Table of Debye temperature and elastic constant C13 for crystals of two elements

Listed below are the Debye temperature and elastic constant C13 of 6 crystals of two elements. All values were obtained from PET-OMat-S calculations in UPET.

| crystal | elastic Debye temperature (K) | C13 (GPa) |
|---|---|---|
| Mg2Pd (P6_222) | 294 | 39.5 |
| Th2Zn (I4/mcm) | 170 | 45.6 |
| CoCu (WC type) | 401 | 88.6 |
| NbP (WC type) | 558 | 123.5 |
| CoCu3 (I4/mmm) | 367 | 133.0 |
| WN (WC type) | 450 | 266.6 |

Crystals with a higher elastic constant C13 tend to have a higher Debye temperature, although not without exception. An exception is Th2Zn: its elastic constant C13 is higher than that of Mg2Pd (45.6 GPa against 39.5 GPa), yet its Debye temperature is lower (170 K against 294 K). Of the crystals in the table, NbP has the highest Debye temperature (558 K) and Th2Zn the lowest Debye temperature (170 K).